Density and mean nearest-neighbour distance of crystals that contain selenium: calculated values

For 10 crystals that contain selenium I computed the density and mean nearest-neighbour distance with PET-OMAD-S in UPET 0.3.1. The table gives the results.

| crystal | density (g/cm³) | mean nearest-neighbour distance (Å) |
|---|---|---|
| MgHg2Se3 (Immm) | 8.3 | 2.76 |
| GeSb2Te2Se2 (R-3m) | 6.6 | 2.88 |
| Cd2Sn4Se3S3 (P2/m) | 6.0 | 2.83 |
| Zn2Cd3HgSe6 (Cm) | 6.0 | 2.52 |
| Cd2PbSe3 (P3m1) | 5.9 | 2.68 |
| Ti2SeS (Imm2) | 5.6 | 2.49 |
| MgCdSeS (Pmm2) | 4.1 | 2.50 |
| Sc2GeSeS3 (Imm2) | 3.9 | 2.53 |
| Mg3ZnSe4 (Cm) | 3.7 | 2.50 |
| Mg8SeS7 (P3m1) | 2.2 | 2.45 |

The density ranges from 2.2 g/cm³ for Mg8SeS7 to 8.3 g/cm³ for MgHg2Se3. Crystals with a larger mean nearest-neighbour distance mostly have a higher density as well.

Sc2GeSeS3 and Ti2SeS go against this. Sc2GeSeS3 has the larger mean nearest-neighbour distance of the two (2.53 Å against 2.49 Å), but its density of 3.9 g/cm³ is lower than the 5.6 g/cm³ of Ti2SeS. The mean density is 4.4 g/cm³ for the 5 crystals that contain sulfur and 6.1 g/cm³ for the remaining ones.

These calculations do not show whether all of these crystals can be made, and some of them exist only on paper.